Calculated values of the mean nearest-neighbour distance and minimum direct gap are reported here for 9 films with (010) faces. All calculations were carried out in VASP at the PBEsol level.

| crystal | crystal structure | film | mean nearest-neighbour distance (Å) | minimum direct gap (eV) |
|---|---|---|---|---|
| ZrHfO4(010) | P2_1/m | 3.4 Å | 1.957 | 4.264 |
| KIO3(010) | P2_1/m | 9.6 Å | 1.988 | 3.438 |
| ZrO2(010) | P2_1/c | 7.8 Å | 2.018 | 2.143 |
| ScAlGaN3(010) | Imm2 | 6.5 Å | 2.072 | 1.852 |
| GaAl3N4(010) | Cm | 4.7 Å | 1.833 | 1.829 |
| GaIn2As2P(010) | Imm2 | 4.2 Å | 2.468 | 0.969 |
| BaSrCuO3(010) | Imm2 | 8.1 Å | 2.111 | 0.667 |
| CdSb(010) | Pbca | 12.4 Å | 2.788 | 0.613 |
| ZnHg2Te2S(010) | Imm2 | 6.6 Å | 2.575 | 0.541 |

- The minimum direct gap ranges from 0.541 eV for ZnHg2Te2S(010) to 4.264 eV for ZrHfO4(010).
- A tendency is seen for the minimum direct gap to fall as the mean nearest-neighbour distance rises: a larger mean nearest-neighbour distance mostly goes with a smaller minimum direct gap.
- Against the trend, a larger mean nearest-neighbour distance is found for KIO3(010) than for GaAl3N4(010) (1.988 Å and 1.833 Å), whereas the minimum direct gap of KIO3(010) is larger: 3.438 eV, compared with 1.829 eV.
- Among the crystals, 4 contain oxygen. Their mean minimum direct gap is 2.628 eV, against 1.161 eV for the remainder.